**Calculated minimum direct gap, ionisation energy and electron affinity of films that contain tellurium**

The table below lists the minimum direct gap, ionisation energy and electron affinity of 7 films that contain tellurium, all calculated with PW91 in PySCF 2.15.1. The crystal structures had already been relaxed with PBEsol before these calculations were made.

| crystal | crystal structure | film | minimum direct gap (eV) | ionisation energy (eV) | electron affinity (eV) |
|---|---|---|---|---|---|
| Cd2TeSe(110) | – | 9 Å, Te at the surface | 1.358 | 5.17 | 3.8 |
| In2TeS(100) | Pmn2_1 | 4.2 Å | 1.178 | 5.28 | 4.3 |
| CdHgTeS(11-20) | R3m | 8.7 Å | 1.045 | 5.32 | 4.3 |
| GeSnTeSe(010) | R3m | 4.2 Å | 0.944 | 4.82 | 4.0 |
| InTe(010) | C2/m | 8.8 Å | 0.658 | 4.58 | 4.1 |
| HgTe(110) | zinc blende | 11.5 Å | 0.442 | 4.77 | 4.3 |
| Sn3Te2Se(10-10) | P-3m1 | 15.1 Å | 0.152 | 4.22 | 4.1 |

Of all the crystals here, CdHgTeS(11-20) has the highest ionisation energy, at 5.32 eV, and Sn3Te2Se(10-10) the lowest ionisation energy, at 4.22 eV. A larger minimum direct gap tends to go with a higher ionisation energy in this table. One pair that breaks the pattern is Cd2TeSe(110) and CdHgTeS(11-20). Although Cd2TeSe(110) has a larger minimum direct gap (1.358 eV, compared with 1.045 eV for CdHgTeS(11-20)), its ionisation energy is lower (5.17 eV, compared with 5.32 eV).